We use VASP with r2SCAN+rVV10 to calculate the density and lattice parameter a of 13 crystals of the Cu3Au type. The table shows the results.

| crystal | density (g/cm³) | a (Å) |
|---|---|---|
| ZrIn3 | 8.16 | 4.458 |
| Ti3Ag | 6.21 | 4.067 |
| Ti3Au | 8.55 | 4.044 |
| ZnAu3 | 16.48 | 4.044 |
| ZrZn3 | 7.34 | 4.022 |
| Pt3Sn | 18.06 | 4.015 |
| InPt3 | 18.06 | 4.008 |
| CdPt3 | 18.11 | 3.999 |
| Ti3Cu | 5.58 | 3.950 |
| Ru3W | 14.38 | 3.831 |
| PdRh3 | 12.36 | 3.821 |
| Cu3Pd | 10.01 | 3.666 |
| FeNi3 | 8.95 | 3.504 |

The highest density we find is that of CdPt3, 18.11 g/cm³, and the lowest density is that of Ti3Cu, 5.58 g/cm³. We find no clear connection between the density and the lattice parameter a of these crystals. The density climbs steadily through the series Ti3Cu 5.58 g/cm³, Ti3Ag 6.21 g/cm³, Ti3Au 8.55 g/cm³, in which one element moves down its group. If we split the table, the 3 crystals that contain platinum reach a mean density of 18.08 g/cm³, and the rest reach 9.80 g/cm³.